The following table summarises the work function and density of states near the Fermi level obtained so far for 11 sheets that contain selenium. Every value comes from a calculation with PBE, run in GPAW 26.7.0. We took the crystal structures as relaxed earlier with PBE+D3(BJ).

| crystal | form | work function (eV) | DOS within 0.2 eV of the Fermi level (states/eV per atom) |
|---|---|---|---|
| VSbSe4 | single layer | 5.3 | 0.657 |
| TaWSe4 | 2 layers | 5.3 | 0.559 |
| ReMoSe4 | 2 layers | 4.2 | 0.448 |
| TaSnSe4 | 2 layers | 5.3 | 0.394 |
| TiSbTe2Se2 | single layer | 5.1 | 0.350 |
| Hf3TaSe7S | single layer | 5.0 | 0.328 |
| TiSe2 | 2 layers | 5.4 | 0.280 |
| TiSn2Se6 | 2 layers | 5.5 | 0.254 |
| ZrTiSn2Se8 | single layer | 5.6 | 0.223 |
| NbSn2Se6 | 2 layers | 5.4 | 0.219 |
| TaSn2SeS5 | 2 layers | 5.7 | 0.197 |

- On the whole, crystals with a larger work function tend to have a lower density of states near the Fermi level, although the trend is not without exceptions.
- This tendency does not hold everywhere. VSbSe4 has a larger work function than Hf3TaSe7S (5.3 eV against 5.0 eV), yet its density of states near the Fermi level of 0.657 states/eV per atom is higher than the 0.328 states/eV per atom of Hf3TaSe7S.
- The 5 crystals that contain tin have a mean density of states near the Fermi level of 0.257 states/eV per atom, against 0.437 states/eV per atom for the remaining ones.